The following table holds calculated density of states near the Fermi level, formation energy and Fermi velocity for 12 crystals that contain thorium. We run all calculations with r2SCAN in the unnamed code.

<table>
<tr><th>crystal</th><th>structure</th><th>DOS within 0.2 eV of the Fermi level (states/eV per atom)</th><th>formation energy (eV/atom)</th><th>mean Fermi velocity (×10⁵ m/s)</th></tr>
<tr><td>ThBi</td><td>CsCl type</td><td>1.003</td><td>-0.644</td><td>4.03</td></tr>
<tr><td>ThFe2</td><td>I4/mmm</td><td>1.007</td><td>0.442</td><td>3.02</td></tr>
<tr><td>ThSb</td><td>CsCl type</td><td>0.921</td><td>-0.922</td><td>4.31</td></tr>
<tr><td>ThPt</td><td>Cmcm</td><td>0.613</td><td>-1.315</td><td>5.82</td></tr>
<tr><td>ThSn</td><td>CsCl type</td><td>1.621</td><td>-0.428</td><td>3.64</td></tr>
<tr><td>ThSi</td><td>NiAs type</td><td>0.719</td><td>-0.424</td><td>3.86</td></tr>
<tr><td>ThSb</td><td>rock salt</td><td>0.707</td><td>-1.101</td><td>6.28</td></tr>
<tr><td>ThSi2</td><td>P6/mmm</td><td>0.463</td><td>-0.632</td><td>6.49</td></tr>
<tr><td>ThNi2</td><td>P6/mmm</td><td>1.101</td><td>-0.370</td><td>3.00</td></tr>
<tr><td>ThAl</td><td>Cmcm</td><td>0.941</td><td>-0.368</td><td>3.66</td></tr>
<tr><td>ThGa</td><td>CsCl type</td><td>1.260</td><td>-0.381</td><td>4.45</td></tr>
<tr><td>ThSi</td><td>P6_3/mmc</td><td>0.206</td><td>-0.290</td><td>3.30</td></tr>
</table>

For formation energy, the values run between -1.315 eV/atom for ThPt and 0.442 eV/atom for ThFe2. Most crystals that have a higher formation energy show a lower Fermi velocity. The tendency does not hold for ThSi2 and ThSb (CsCl type). With -0.632 eV/atom against -0.922 eV/atom, ThSi2 has the higher formation energy, yet its Fermi velocity (6.49 ×10⁵ m/s) is higher than that of ThSb (CsCl type) (4.31 ×10⁵ m/s). The formation energy of ThBi (-0.644 eV/atom) is close to that of ThSi2 (-0.632 eV/atom), while their Fermi velocities differ clearly: 4.03 ×10⁵ m/s against 6.49 ×10⁵ m/s.